**Table of quasiparticle mass enhancement and Sommerfeld coefficient for crystals of three elements**

Using w2dynamics with PBEsol+DMFT, the quasiparticle mass enhancement and Sommerfeld coefficient were calculated for 15 crystals of three elements. The table shows the results. Before these calculations, the structures had been relaxed with another method, r2SCAN. The calculations assume a paramagnet at 600 K. The mean atomic mass is not a result of the calculations. It follows directly from the formula.

| crystal | mass enhancement | mean atomic mass (u) | Sommerfeld coefficient γ (mJ/(K²·mol of atoms)) |
|---|---|---|---|
| FeGePb (P4/mbm) | 4.19 | 111.9 | 20.1 |
| Cr4GaTl (P4/nmm) | 2.06 | 80.3 | 6.9 |
| GaRu3Ge2 (P-6m2) | 1.41 | 86.4 | 6.0 |
| TiVN2 (P4/mmm) | 2.82 | 31.7 | 4.7 |
| V6CoRh (Pm-3) | 1.31 | 58.4 | 2.4 |
| Hf2Al3Rh (R-3m) | 1.02 | 90.1 | 1.9 |
| AlCoGe (half-Heusler) | 1.24 | 52.8 | 1.9 |
| TaNbGe (I4/mmm) | 1.09 | 115.5 | 1.4 |
| HfTiSi (P-62m) | 1.10 | 84.8 | 1.2 |
| TaVC2 (R-3m) | 1.18 | 64.0 | 1.1 |
| Ti2WSi2 (P4/mbm) | 1.08 | 67.1 | 0.8 |
| AlCuPd2 (Heusler) | 1.01 | 75.8 | 0.8 |
| BaNbO3 (P6_3/mmc) | 1.19 | 55.6 | 0.8 |
| PtRhSi (half-Heusler) | 1.06 | 108.7 | 0.8 |
| Hf2TiC3 (I4/mmm) | 1.02 | 73.5 | 0.3 |

The quasiparticle mass enhancement ranges from 1.01 for AlCuPd2 to 4.19 for FeGePb. On the whole, the quasiparticle mass enhancement is larger where the Sommerfeld coefficient is larger. The tendency does not hold for Hf2Al3Rh and BaNbO3: Hf2Al3Rh has the larger Sommerfeld coefficient, 1.9 mJ/(K²·mol of atoms) against 0.8 mJ/(K²·mol of atoms), but a smaller quasiparticle mass enhancement, 1.02 against 1.19.